Table of formation energy and effective hole mass for crystals of four elements

Below are formation energy and effective hole mass of 9 crystals of four elements. We calculated them with Quantum ESPRESSO at the vdW-DF3-opt2 level.

| crystal | structure | formation energy (eV/atom) | hole mass (mₑ) |
|---|---|---|---|
| ZnSiSbP | I2_12_12_1 | -0.06 | 0.15 |
| Mg2SiGeAs4 | I-4 | -0.28 | 0.18 |
| GaCd2AgSe4 | I-42m | -0.51 | 0.12 |
| Cd4TeSeS2 | I-4 | -0.57 | 0.18 |
| GaCd2AgS4 | I-42m | -0.65 | 0.35 |
| Zn2AlAgSe4 | I-42m | -0.67 | 0.29 |
| Zn2GaAgS4 | I-42m | -0.73 | 0.43 |
| Sc2AlB3N6 | P31m | -0.95 | 1.36 |
| Li2CdSnS4 | I-42m | -0.97 | 0.56 |

Crystals with a higher formation energy mostly have a smaller effective hole mass. ZnSiSbP and GaCd2AgSe4 go against this tendency. ZnSiSbP has the higher formation energy (-0.06 eV/atom against -0.51 eV/atom), but its effective hole mass is larger (0.15 mₑ against 0.12 mₑ). Of all entries, ZnSiSbP has the highest formation energy, -0.06 eV/atom. Li2CdSnS4 has the lowest one, -0.97 eV/atom.